Results for films with (010) faces: band gap, ionisation energy and electron affinity

Calculations with RPBE, carried out in SIESTA, provide the band gap, ionisation energy and electron affinity of the 11 films with (010) faces listed below. The crystal structures used here had previously been relaxed with PBE.

| crystal | crystal structure | film | band gap (eV) | ionisation energy (eV) | electron affinity (eV) |
|---|---|---|---|---|---|
| Na3ScCl6(010) | P2_1/c | 10.8 Å | 3.256 | 6.7 | 3.4 |
| NbVO5(010) | Cm | 7.5 Å | 1.998 | 6.8 | 4.8 |
| GeSnN2(010) | Ima2 | 11.7 Å | 0.625 | 4.2 | 3.6 |
| ZrO2(010) | P2_1/c | 7.9 Å | 2.332 | 3.3 | 1.0 |
| YSc2N3(010) | C2/m | 14.8 Å | 0.154 | 2.2 | 2.1 |
| SiGeN2O(010) | Cm | 9.0 Å | 1.834 | 6.3 | 4.4 |
| Ge2N2O(010) | Cmc2_1 | 5.8 Å | 1.505 | 6.2 | 4.7 |
| ScAl3Ga2N6(010) | C2/m | 13.4 Å | 0.497 | 4.7 | 4.2 |
| GaCuTeSe(010) | Cc | 12.5 Å | 0.986 | 4.7 | 3.7 |
| Sc2TiSiO7(010) | Cm | 8.8 Å | 3.791 | 6.1 | 2.3 |
| Ba3Cd2As4(010) | C2/m | 4.7 Å | 0.632 | 2.3 | 1.6 |

The largest electron affinity in the table belongs to NbVO5(010) (4.8 eV). The smallest belongs to ZrO2(010) (1.0 eV). In general, crystals with a higher ionisation energy also have a larger electron affinity, although the relation is not strict. This does not hold for Na3ScCl6(010) and ScAl3Ga2N6(010). The ionisation energy is 6.7 eV for Na3ScCl6(010) and 4.7 eV for ScAl3Ga2N6(010), whereas the electron affinity is 3.4 eV for Na3ScCl6(010) and 4.2 eV for ScAl3Ga2N6(010), so that the electron affinity of Na3ScCl6(010) is smaller. The ionisation energy is nearly the same for Ge2N2O(010) and Sc2TiSiO7(010) (6.2 eV and 6.1 eV), but their electron affinities differ clearly, at 4.7 eV and 2.3 eV. Averaged over the 3 crystals that contain germanium, the electron affinity is 4.2 eV. For the others, the average is 2.9 eV.